# Point defects in crystals that contain gallium: gap between filled and empty levels and maximum atomic spin moment

The 15 point defects in crystals that contain gallium in this table are compared by gap between filled and empty levels and maximum atomic spin moment. The calculations used HSEsol and were run in VASP 6.6.1. The crystal structures were relaxed beforehand with r2SCAN.

```
crystal      crystal structure                                                defect  gap between filled and empty levels (eV)  max. spin moment of an atom (μB)
GaAlN2                    P3m1                            Fe-doped, cell of 32 atoms                                     3.045                             4.011
AlGaO3                     R32                          Ga vacancy, cell of 39 atoms                                     1.264                             0.591
Al2Ga3N5                   R3m            Al vacancy (site 2 of 2), cell of 39 atoms                                     1.245                             0.561
Sc2AlGaO6                   R3            Sc vacancy (site 2 of 2), cell of 39 atoms                                     1.157                             0.642
Ti2GaCuO6                   R3                            Co-doped, cell of 40 atoms                                     1.128                             2.526
GaAl3N4                     Pm                             O-doped, cell of 32 atoms                                     0.602                             0.126
GaCuHg2Se4                 I-4                            Ni-doped, cell of 40 atoms                                     0.378                             1.459
RbHf2GaO6               P4/mmm                   Ga-on-Hf antisite, cell of 30 atoms                                     0.319                             0.358
Al3GaSb2As2                 Pm            Sb vacancy (site 1 of 2), cell of 31 atoms                                     0.298                             0.212
AlGa2InAs4               P-4m2  As vacancy (next to 2 Ga and 2 In), cell of 63 atoms                                     0.230                             0.094
GaAs                  wurtzite                            Sb-doped, cell of 36 atoms                                     0.191                             0.000
GaInAg2Te4                 I-4                            Sn-doped, cell of 40 atoms                                     0.000                             0.088
Al4Ga3AsP6                 R3m            Al vacancy (site 4 of 4), cell of 41 atoms                                     0.000                             0.313
Al3Ga4Sb7                  R3m     Sb-on-Ga antisite (site 4 of 4), cell of 42 atoms                                     0.000                             0.001
MgScGaO4                  Imma                          Ga vacancy, cell of 27 atoms                                     0.000                             0.440
```

Of the crystals in the table, 3 contain nitrogen. Their mean gap between filled and empty levels is 1.631 eV, against 0.414 eV for the remaining crystals. Sorted by maximum atomic spin moment, the crystals fall roughly into the same order by gap between filled and empty levels. A larger maximum atomic spin moment usually comes with a larger gap between filled and empty levels. The Ga vacancy in MgScGaO4 and O-doped GaAl3N4 run against this tendency. Although the maximum atomic spin moment of the Ga vacancy in MgScGaO4 is larger, 0.440 μB as against 0.126 μB, its gap between filled and empty levels (0.000 eV) is smaller than that of O-doped GaAl3N4 (0.602 eV).